We look at the volume per atom, elastic constant C12, Young's modulus and minimum direct gap of 7 crystals of space group Pm-3m. The numbers are calculated, not measured. The method is LDA, and the program is CP2K 2026.2.

| crystal | volume per atom (Å³) | C12 (GPa) | Young's modulus (GPa) | minimum direct gap (eV) |
|---|---|---|---|---|
| Ca3AsI3 | 32.076 | 11 | 57.78 | 1.1 |
| Ca3SbCl3 | 28.033 | 11 | 62.19 | 1.5 |
| Ca3AsBr3 | 27.867 | 12 | 66.86 | 1.5 |
| Ca3AsCl3 | 25.476 | 13 | 73.47 | 1.6 |
| Ca3PCl3 | 24.686 | 14 | 77.68 | 1.6 |
| AlIn3N4 | 11.541 | 142 | 308.87 | 1.7 |
| Sc3AlN4 | 10.312 | 122 | 422.29 | 0.2 |

The series Ca3AsCl3 13 GPa, Ca3AsBr3 12 GPa, Ca3AsI3 11 GPa replaces one element by the next one down its group. The elastic constant C12 goes down every time. The elastic constant C12 and the volume per atom tend to move in opposite directions. A higher elastic constant C12 mostly comes with a smaller volume per atom. One exception is AlIn3N4 against Sc3AlN4. AlIn3N4 has the higher elastic constant C12 (142 GPa against 122 GPa). Yet its volume per atom is larger: 11.541 Å³ against 10.312 Å³.